## Table of Poisson's ratio, Debye temperature and shear modulus for crystals that contain magnesium

Below are the Poisson's ratio, Debye temperature and shear modulus of 17 crystals that contain magnesium. None of these numbers are measured. They come from PET-OMAD-S calculations done in UPET 0.3.1.

```
crystal	Poisson's ratio	elastic Debye temperature (K)	shear modulus (GPa)
Mg5Te3Se2 (R3m)	0.3723	183	11
MgHgTe2 (P3m1)	0.3700	140	11
Mg4TeSe3 (Cm)	0.3677	211	13
Mg5TeSe4 (I-4m2)	0.3661	215	13
Mg2GaAgTe4 (I-42m)	0.3331	183	15
Mg2ZnCd4Se7 (R3m)	0.3683	193	15
MgAu2SnSe4 (C2/m)	0.3696	165	15
Mg3SeS2 (Imm2)	0.3663	288	15
Mg3ZnSe4 (P-43m)	0.3573	233	16
MgCdAsCl (P-6m2)	0.3560	224	16
Ca3MgGe2 (Pn-3m)	0.2791	283	19
MgZn3Se4 (P-43m)	0.3190	259	23
MgZn5Se6 (Pmm2)	0.3145	263	25
Mg2WMoH4O10 (P1)	0.2761	400	29
Mg2NiAgSb2 (P-4m2)	0.2902	288	35
MgCuSn (half-Heusler)	0.2707	307	37
MgGeO3 (R-3)	0.2688	681	95
```

At the top end of the Debye temperature column sits MgGeO3 with 681 K. At the bottom end sits MgHgTe2 with 140 K. In most cases, a crystal whose Debye temperature is higher has a Poisson's ratio that is lower. An example that does not fit is Mg3SeS2 against Mg2GaAgTe4: 288 K against 183 K in Debye temperature, but 0.3663 against 0.3331 in Poisson's ratio, so the Poisson's ratio of Mg3SeS2 is higher. Mg3SeS2 and Ca3MgGe2 have nearly the same Debye temperature (288 K and 283 K), but their Poisson's ratios differ clearly, at 0.3663 and 0.2791. Splitting the table helps here: the 5 crystals that contain tellurium average 186 K in Debye temperature, the others 299 K.